The table below lists the distance to the site's neighbours, substitution energy and change in volume per atom of 12 point defects in crystals that contain oxygen, which I calculated with optPBE-vdW in VASP.

```
crystal   crystal structure                      defect  mean distance to neighbours (Å)  substitution energy (eV)  change in volume (%)
CaWO4                I4_1/a   V-doped, cell of 24 atoms                            1.744                      1.71                 -0.98
BaFeO3             P6_3/mmc  Co-doped, cell of 30 atoms                            1.930                      1.10                  0.03
InGaZnO4                R3m  Nb-doped, cell of 28 atoms                            2.096                     -0.99                  0.76
Li3PO4               Pmn2_1   N-doped, cell of 32 atoms                            1.625                      5.54                  1.06
ZnO                wurtzite  Rh-doped, cell of 36 atoms                            2.151                      4.15                  1.23
MgO               rock salt  Ge-doped, cell of 54 atoms                            2.255                      5.33                  1.90
SnO2               P4_2/mnm   Y-doped, cell of 24 atoms                            2.230                     -2.97                  3.42
La2BiO2              I4/mmm   S-doped, cell of 25 atoms                            2.659                      4.19                  3.68
AlAgO2               Pna2_1   P-doped, cell of 32 atoms                            2.339                      4.96                  3.77
ScVO4                I4_1/a  Bi-doped, cell of 24 atoms                            2.039                      6.43                  4.32
WO3                  P4/ncc  In-doped, cell of 32 atoms                            2.080                      8.90                  6.81
GeO2                   Pbcn  Se-doped, cell of 24 atoms                            2.296                      6.39                  9.21
```

Broadly, I see change in volume per atom and substitution energy rising and falling together here, in the sense that a larger change in volume per atom tends to come with a higher substitution energy. I would point to Y-doped SnO2 and V-doped CaWO4 as a case that goes against this. Although Y-doped SnO2 has the larger change in volume per atom (3.42 %, compared with -0.98 %), its substitution energy (-2.97 eV) is lower than that of V-doped CaWO4 (1.71 eV).

Likewise, S-doped La2BiO2 has a larger change in volume per atom than N-doped Li3PO4, at 3.68 % compared with 1.06 %, while its substitution energy, 4.19 eV, is lower than that of N-doped Li3PO4, which is 5.54 eV. At one end of the range in change in volume per atom stands Se-doped GeO2 with 9.21 %, at the other V-doped CaWO4 with -0.98 %. I treat all defects as neutral, with energies referred to atoms exchanged with the pure elements.